The distance to the site's neighbours, change in volume per atom and maximum gap near the Fermi level of point defects in crystals that contain oxygen

The table below lists the distance to the site's neighbours, change in volume per atom and maximum gap near the Fermi level of 14 point defects in crystals that contain oxygen, all calculated with PBEsol in the unnamed plane-wave code.

```
crystal    crystal structure                                                              defect  mean distance to neighbours (Å)  change in volume (%)  max. gap near the Fermi level (eV)
Mg2TiGeO6                 R3                                          Si-doped, cell of 40 atoms                             1.82                -1.248                                 3.3
SiO2                    C2/c                                          Se-doped, cell of 24 atoms                             1.83                 2.958                                 3.8
YTaO4                   C2/c                                          Mo-doped, cell of 24 atoms                             1.88                -0.172                                 2.5
HfSn3O8                 C222                                          Sb-doped, cell of 48 atoms                             2.06                 0.741                                 2.1
TaNbO5                  P2/m                                          Hf-doped, cell of 28 atoms                             2.07                 1.246                                 2.1
ScInCu2O4              P-3m1  Sn-doped, −1% biaxial strain in the (0001) plane, cell of 32 atoms                             2.12                 0.532                                 0.3
Ag2O3                   Fdd2                                                            12.5% In                             2.16                 0.872                                 0.2
TiO2                    Pbcn                                           P-doped, cell of 24 atoms                             2.21                 8.754                                 0.9
ZrO2                I4_1/amd                                                             12.5% F                             2.23                 1.801                                 3.9
LiO                 P6_3/mmc                                          Ca-doped, cell of 72 atoms                             2.24                 3.225                                 1.7
ZnO                 P4_2/mnm    P-doped, +3% biaxial strain in the (001) plane, cell of 32 atoms                             2.25                 2.236                                 0.2
Ba2LaTaO6               C2/m                                          Ag-doped, cell of 40 atoms                             2.42                -0.154                                 3.2
LiNbO3                   R3c                                          Ag-doped, cell of 40 atoms                             2.45                 2.748                                 2.4
Ta2O5                   Cmmm                                                            3.33% Se                             2.59                -0.184                                 1.5
```

We find no clear pattern linking the distance to the site's neighbours to the change in volume per atom in this set. Of the crystals listed, P-doped TiO2 has the largest change in volume per atom (8.754 %) and Si-doped Mg2TiGeO6 the smallest (-1.248 %).